For 9 elemental crystals, the table shows mean nearest-neighbour distance and shear modulus. These are results of r2SCAN+D3(BJ) calculations run in GPAW.

| crystal | mean nearest-neighbour distance (Å) | shear modulus (GPa) |
|---|---|---|
| Sr (fcc) | 4.276 | 6 |
| Na (bcc) | 3.611 | 3 |
| Tl (hcp) | 3.378 | 5 |
| Li (fcc) | 3.054 | 6 |
| Li (bcc) | 2.973 | 4 |
| Cd (hcp) | 2.961 | 24 |
| Te (P3_121) | 2.843 | 16 |
| As (R-3m) | 2.513 | 32 |
| Se (R-3) | 2.368 | 10 |

Broadly, as the mean nearest-neighbour distance rises here, the shear modulus falls. Sr and Li (bcc) are an exception. The mean nearest-neighbour distance of Sr, 4.276 Å, exceeds that of Li (bcc), 2.973 Å, yet the shear modulus of Sr is higher: 6 GPa against 4 GPa. Cd is another exception. It has the larger mean nearest-neighbour distance (2.961 Å against 2.368 Å for Se), yet its shear modulus is higher, at 24 GPa against 10 GPa. Of the crystals listed, As has the highest shear modulus (32 GPa). The lowest belongs to Na (3 GPa).